# Gap between filled and empty levels and defect formation energy in point defects in crystals that contain nitrogen

Using PBEsol as implemented in SIESTA 5.4.2, the gap between filled and empty levels and defect formation energy were computed for 10 point defects in crystals that contain nitrogen. The table summarizes these values.

| crystal | crystal structure | defect | gap between filled and empty levels (eV) | defect formation energy (eV) |
|---|---|---|---|---|
| GaIn3N4 | P3m1 | N vacancy (site 3 of 4), cell of 31 atoms | 0.00 | 2.47 |
| YSc2InN4 | I-4m2 | Y-on-In antisite, cell of 32 atoms | 0.48 | −4.23 |
| GaInN2 | P3m1 | In vacancy (site 1 of 2), +2.4% biaxial strain in the (0001) plane, cell of 31 atoms | 0.00 | 6.04 |
| B2PN | R3m | N-on-P antisite, cell of 52 atoms | 0.46 | −2.92 |
| Ca2MgCdI2N2 | Cmm2 | Mg-on-Ca antisite, cell of 32 atoms | 0.63 | 0.95 |
| Al2PN | R3m | H interstitial, cell of 29 atoms | 0.00 | 0.72 |
| Sc3InN4 | R-3m | Li interstitial, cell of 33 atoms | 0.00 | 2.54 |
| Ge3N4 | Fd-3m | Ge vacancy (4-fold site), cell of 27 atoms | 0.23 | 7.87 |
| ScAlIn2N4 | Cmmm | In-on-Al antisite, cell of 32 atoms | 1.08 | 2.54 |
| ScInN2 | P4/mmm | In-on-Sc antisite, cell of 32 atoms | 0.59 | 4.43 |

If the table is divided into the 4 crystals that contain scandium and the others, the mean gap between filled and empty levels of the two groups is 0.54 eV and 0.22 eV respectively. For the crystals listed, the gap between filled and empty levels and the defect formation energy appear to vary independently of each other. All defects considered here are neutral. Their energies are given for atoms exchanged with the pure elements.